# Surface energy and minimum direct gap of films that contain lithium

This table lists the surface energy and minimum direct gap of 16 films that contain lithium. The values were calculated with PBEsol in Quantum ESPRESSO.

```
crystal	crystal structure	film	surface energy (J/m²)	minimum direct gap (eV)
LiNbO2(11-20)	P6_3/mmc	7.2 Å	2.44	0.333
Ba2LiReO6(110)	Fm-3m	11.4 Å	0.64	1.771
LiNbS3(11-20)	R-3	9.2 Å	0.38	0.883
LiGaS2(11-20)	P3m1	3.8 Å	0.28	3.164
Li2PdO2(010)	Immm	3.8 Å	0.69	1.605
Li2AlGaO4(010)	C2/m	5.7 Å	1.78	3.083
LiCl(110)	rock salt	12.6 Å	0.38	5.166
Na3LiS4(11-20)	P-6m2	8.6 Å	0.36	1.261
Li4NCl(11-20)	R-3m	3.6 Å	0.44	0.886
LiAgTe(110)	half-Heusler	4.6 Å	0.28	1.429
LiInSi2O6(001)	C2/c	7.6 Å	1.41	1.601
LiBr(001)	rock salt	16.2 Å	0.15	4.932
LiGaO2(100)	Pna2_1	13.5 Å	1.37	2.018
Sr2LiReO6(100)	I4/m	5.5 Å	1.00	1.284
LiAgF2(11-20)	P6_3/mmc	7.3 Å	0.56	1.733
Li2GeO3(100)	Cmc2_1	14.4 Å	0.59	3.771
```

Among these crystals, the surface energy is highest for LiNbO2(11-20), with 2.44 J/m². It is lowest for LiBr(001), with 0.15 J/m². There is no obvious pattern linking the minimum direct gap to the surface energy in these data. A mean surface energy of 1.24 J/m² is found for the 8 crystals that contain oxygen. The remaining crystals give a mean of 0.35 J/m².